### C-axis Drude plasma energy and volume per atom of crystals of two elements

Here we look at 19 crystals of two elements. For each one, the c-axis Drude plasma energy and volume per atom were computed with r2SCAN, using VASP 6.6.1, and the results are collected in the table.

| crystal | c-axis Drude plasma energy (eV) | volume per atom (Å³) |
|---|---|---|
| TaC2 (P6/mmm) | 9.8 | 9.194 |
| WC (WC type) | 3.2 | 10.380 |
| TaN (P-62m) | 3.2 | 11.415 |
| AlNi (P4/mmm) | 7.2 | 11.720 |
| ZrF2 (I4/mmm) | 5.1 | 12.678 |
| PtRu (WC type) | 6.6 | 14.453 |
| PdIr (P4/mmm) | 7.7 | 14.530 |
| PdPt (P4/mmm) | 7.3 | 15.109 |
| Al3W2 (I4/mmm) | 3.6 | 15.313 |
| Pt2W (I4/mmm) | 2.0 | 15.546 |
| NbCu (NiAs type) | 2.7 | 16.315 |
| ZrP2 (P6/mmm) | 6.3 | 16.365 |
| AlAg (P4/mmm) | 8.2 | 16.527 |
| TiAg3 (P4/mmm) | 4.6 | 17.120 |
| Au5Pd (R32) | 6.9 | 17.138 |
| PtGe (wurtzite) | 6.1 | 18.086 |
| MgAu (P4/nmm) | 7.1 | 18.320 |
| LaGa2 (P6/mmm) | 3.3 | 23.895 |
| CsN2 (I4/mmm) | 4.2 | 25.776 |

The highest c-axis Drude plasma energy belongs to TaC2 (9.8 eV), the lowest to Pt2W (2.0 eV). The c-axis Drude plasma energy and the volume per atom do not follow each other in any clear way across these crystals. Splitting the table helps here. Crystals that contain tungsten, 3 in all, average 2.9 eV in c-axis Drude plasma energy, and the rest average 6.0 eV.